The table below lists the band gap, formation energy and effective hole mass of 8 crystals of space group C2, calculated with r2SCAN+rVV10 in VASP 6.6.1.

| crystal | band gap (eV) | formation energy (eV/atom) | hole mass (mₑ) |
|---|---|---|---|
| Si11C | 0.5 | 0.073 | 0.2 |
| Si11Sn | 0.7 | 0.043 | 0.2 |
| Si11Ge | 0.7 | 0.002 | 0.2 |
| Sc3Al2InN6 | 1.7 | −1.551 | 0.5 |
| MgSnP2S6 | 1.8 | −0.688 | 1.0 |
| K2TaNbO6 | 4.2 | −2.807 | 1.7 |
| ScInSi2O7 | 4.3 | −3.057 | 2.4 |
| Na2TaNbO6 | 4.3 | −2.827 | 2.5 |

There is a general tendency for the formation energy to be lower in crystals whose band gap is larger. The tendency does not hold for MgSnP2S6 and Sc3Al2InN6. Although the band gap of MgSnP2S6 is larger (1.8 eV, compared with 1.7 eV), its formation energy of −0.688 eV/atom is higher than the −1.551 eV/atom of Sc3Al2InN6. Of the crystals in the table, 3 contain oxygen. Their mean formation energy is −2.897 eV/atom, while that of the other crystals is −0.424 eV/atom.